# Arsenic vacancies: maximum atomic spin moment, maximum gap near the Fermi level and defect formation energy

For 6 arsenic vacancies, the maximum atomic spin moment, maximum gap near the Fermi level and defect formation energy were calculated with PBEsol. The calculations were run in Quantum ESPRESSO 7.5, and the results are collected in the table.

| crystal | crystal structure | defect | max. spin moment of an atom (μB) | max. gap near the Fermi level (eV) | defect formation energy (eV) |
|---|---|---|---|---|---|
| AlInAsP | Pmm2 | As vacancy, cell of 31 atoms | 0.06 | 0.3 | 2.92 |
| B2SbAs | R3m | As vacancy, cell of 27 atoms | 0.15 | 0.3 | 5.64 |
| Al3GaAs2P2 | Pm | As vacancy (next to 4 Al), cell of 31 atoms | 0.05 | 0.4 | 3.85 |
| AlGaAsP | R3m | As vacancy, cell of 27 atoms | 0.13 | 0.9 | 3.43 |
| Al2AsP | R3m | As vacancy, +1.2% biaxial strain in the (0001) plane, cell of 27 atoms | 0.09 | 1.4 | 4.10 |
| BAsO4 | I-4 | As vacancy, cell of 29 atoms | 0.16 | 2.2 | 8.14 |

Crystals with a higher defect formation energy tend to have a larger maximum atomic spin moment as well. This does not hold for every pair. The As vacancy in Al3GaAs2P2 has a higher defect formation energy than the As vacancy in AlInAsP (3.85 eV against 2.92 eV), but a smaller maximum atomic spin moment (0.05 μB against 0.06 μB). Among the listed crystals, the defect formation energy is highest for the As vacancy in BAsO4, at 8.14 eV, and lowest for the As vacancy in AlInAsP, at 2.92 eV.